Data set: density, volume per atom and electronic permittivity of crystals of space group I4/mmm

Each row of the table corresponds to one of 11 crystals of space group I4/mmm and gives its density, volume per atom and electronic permittivity. The values were calculated with PBEsol using VASP.

<table>
<tr><th>crystal</th><th>density (g/cm³)</th><th>volume per atom (Å³)</th><th>electronic relative permittivity</th></tr>
<tr><td>MgC2</td><td>2.235</td><td>12.0</td><td>4.61</td></tr>
<tr><td>Al2TlAgF8</td><td>5.366</td><td>13.4</td><td>2.74</td></tr>
<tr><td>La2ZnO4</td><td>7.116</td><td>13.6</td><td>5.25</td></tr>
<tr><td>Ba2SiO4</td><td>6.353</td><td>13.7</td><td>4.31</td></tr>
<tr><td>Li2GeN2</td><td>2.652</td><td>14.3</td><td>4.35</td></tr>
<tr><td>ZrPb2O4</td><td>8.711</td><td>15.5</td><td>7.39</td></tr>
<tr><td>K2CaH4</td><td>1.522</td><td>19.1</td><td>3.03</td></tr>
<tr><td>Th2TeN2</td><td>9.646</td><td>21.3</td><td>10.13</td></tr>
<tr><td>Ag3IBr2</td><td>6.967</td><td>24.2</td><td>7.04</td></tr>
<tr><td>Zn2CdBr4F2</td><td>4.543</td><td>24.4</td><td>3.76</td></tr>
<tr><td>Na2HgS2</td><td>4.024</td><td>25.6</td><td>4.07</td></tr>
</table>

Of all entries, Th2TeN2 has the highest electronic permittivity, at 10.13, while Al2TlAgF8 has the lowest electronic permittivity, at 2.74. The electronic permittivities and densities in the table broadly rise together, so that a crystal with a higher electronic permittivity usually also has a higher density.

One departure from this trend is MgC2: its electronic permittivity of 4.61 is higher than that of Al2TlAgF8 (2.74), yet its density, 2.235 g/cm³, is lower than the 5.366 g/cm³ of Al2TlAgF8. Although the electronic permittivity of Ba2SiO4 is close to that of Li2GeN2, at 4.31 compared with 4.35, the two crystals have clearly different densities, 6.353 g/cm³ for Ba2SiO4 and 2.652 g/cm³ for Li2GeN2.